I ran SevenNet-l3i5+D3(BJ) calculations in SevenNet 0.13.0 for 11 crystals that contain phosphorus. The table gives their shear modulus, longitudinal speed of sound, formation energy and mean nearest-neighbour distance.

```
crystal      structure  shear modulus (GPa)  longitudinal speed of sound (km/s)  formation energy (eV/atom)  mean nearest-neighbour distance (Å)
ZnPbP2           I-42d                   22                               3.832                      0.0818                                2.447
AlIn3Sb2P2         R3m                   19                               3.940                     −0.0875                                2.612
In4SbAs2P         Amm2                   19                               3.734                     −0.1293                                2.624
AuAsP2S7            C2                   11                               3.245                     −0.1693                                2.084
Ga4SbAs2P         Amm2                   28                               4.468                     −0.2534                                2.425
Al4SbAs2P         Amm2                   28                               5.308                     −0.3380                                2.441
Al3In2P5           R3m                   34                               5.766                     −0.3992                                2.401
Al5SbAs2P2        Imm2                   31                               5.766                     −0.4008                                2.430
Al3Ga5As4P4         Cm                   35                               5.427                     −0.4206                                2.377
AlInPO5             P1                   41                               5.208                     −2.2605                                1.687
Al3InP2O10          P1                   69                               6.891                     −2.5014                                1.672
```

Crystals with a higher longitudinal speed of sound mostly have a higher shear modulus as well. It is a tendency, not a strict rule. Against this, Al5SbAs2P2 has a higher longitudinal speed of sound than AlInPO5 (5.766 km/s against 5.208 km/s). Its shear modulus, 31 GPa, is lower than that of AlInPO5, 41 GPa. In the series Al4SbAs2P 5.308 km/s, Ga4SbAs2P 4.468 km/s, In4SbAs2P 3.734 km/s, one element moves down its group. Each step lowers the longitudinal speed of sound.